### Band gaps of crystals that contain oxygen from calculation

We calculated the band gaps of 9 crystals that contain oxygen with HSE06@PBE in GPAW. The results are collected in the table. Structural relaxation was done separately, with r2SCAN, before these calculations. The mean atomic mass is not a calculated result but follows directly from the formula.

\begin{tabular}{lrrr}
\hline
crystal & structure & mean atomic mass (u) & band gap (eV) \\
\hline
BaHf2PbO6 & I4mm & 79.75 & 4.8 \\
SrSn2PbO6 & Fm-3m & 62.82 & 3.2 \\
BaZr2PbO6 & Pmm2 & 62.30 & 4.9 \\
ZrHf5Si2O16 & I-4m2 & 53.99 & 6.0 \\
TaNbO5 & P1 & 50.55 & 4.7 \\
Zr3HfO8 & P-42m & 48.35 & 6.2 \\
SrCaTaGaO6 & I-4 & 47.44 & 6.1 \\
Y2O3 & Ia-3 & 45.16 & 5.7 \\
Zr2SiGeO8 & I-4 & 34.26 & 6.2 \\
\hline
\end{tabular}

As a tendency, the band gap is smaller for the crystals with a higher mean atomic mass. The tendency fails for BaZr2PbO6 and TaNbO5. Although BaZr2PbO6 has the higher mean atomic mass, 62.30 u against 50.55 u, its band gap of 4.9 eV is larger than the 4.7 eV of TaNbO5. Of the crystals in the table, 3 contain lead. Their mean band gap is 4.3 eV, while the others average 5.8 eV.